Comparison of crystals of space group Fm-3m by minimum direct gaps

For 7 crystals of space group Fm-3m, the minimum direct gaps given below were calculated with LDA in CP2K 2026.2. Geometries come from a separate, earlier relaxation with PBE. The mean atomic mass is not a calculated result but follows directly from the chemical formula.

```json
[
  {"crystal": "Cs2KScCl6", "minimum direct gap (eV)": 3.882, "mean atomic mass (u)": 56.3},
  {"crystal": "Cs2SnCl6", "minimum direct gap (eV)": 2.405, "mean atomic mass (u)": 66.4},
  {"crystal": "ScPb2SbO6", "minimum direct gap (eV)": 2.398, "mean atomic mass (u)": 67.7},
  {"crystal": "ScPb2AsO6", "minimum direct gap (eV)": 2.316, "mean atomic mass (u)": 63.0},
  {"crystal": "TiSnPb2O6", "minimum direct gap (eV)": 2.301, "mean atomic mass (u)": 67.7},
  {"crystal": "Cs2CaZnBr6", "minimum direct gap (eV)": 2.282, "mean atomic mass (u)": 85.1},
  {"crystal": "ScPb2BiO6", "minimum direct gap (eV)": 1.549, "mean atomic mass (u)": 76.4}
]
```

Crystals with a higher mean atomic mass tend to have a smaller minimum direct gap. The trend does not hold for Cs2SnCl6 relative to ScPb2AsO6. The mean atomic mass is higher for Cs2SnCl6 (66.4 u) than for ScPb2AsO6 (63.0 u), while the minimum direct gap is larger for Cs2SnCl6 (2.405 eV) than for ScPb2AsO6 (2.316 eV). At the top of the minimum direct gap scale stands Cs2KScCl6 with 3.882 eV, at the bottom ScPb2BiO6 with 1.549 eV. Splitting the table into the 4 crystals that contain lead and the rest gives a mean minimum direct gap of 2.141 eV for the first group and 2.856 eV for the second.